Crystals of space group I-42m: calculated net spin moment per atom, degree of spin polarisation near the Fermi level and lattice parameter c

The following table reports calculated values of the net spin moment per atom, degree of spin polarisation near the Fermi level and lattice parameter c for 6 crystals of space group I-42m, obtained at the PBE level in the unnamed plane-wave code.

| crystal | net moment per atom (μB) | degree of spin polarisation (%) | c (Å) |
|---|---|---|---|
| SrRu2PbO6 | 0.35 | 33.29 | 8.066 |
| BaSrRu2O6 | 0.37 | 27.69 | 8.072 |
| SrCaRu2O6 | 0.38 | 45.72 | 7.995 |
| AlFe6AsN2 | 0.45 | 14.65 | 7.763 |
| AlFe6PN2 | 0.47 | 12.95 | 7.690 |
| FeCu2GeS4 | 0.49 | 52.42 | 10.569 |

- At one end of the range of degrees of spin polarisation near the Fermi level stands FeCu2GeS4 with 52.42 %, at the other AlFe6PN2 with 12.95 %.
- Taken together, the entries show the lattice parameter c growing with the degree of spin polarisation near the Fermi level in most cases, so that a higher degree of spin polarisation near the Fermi level mostly goes with a larger lattice parameter c.
- A counterexample is provided by SrCaRu2O6, whose degree of spin polarisation near the Fermi level is higher than that of BaSrRu2O6 (45.72 % against 27.69 %) while its lattice parameter c is smaller (7.995 Å against 8.072 Å).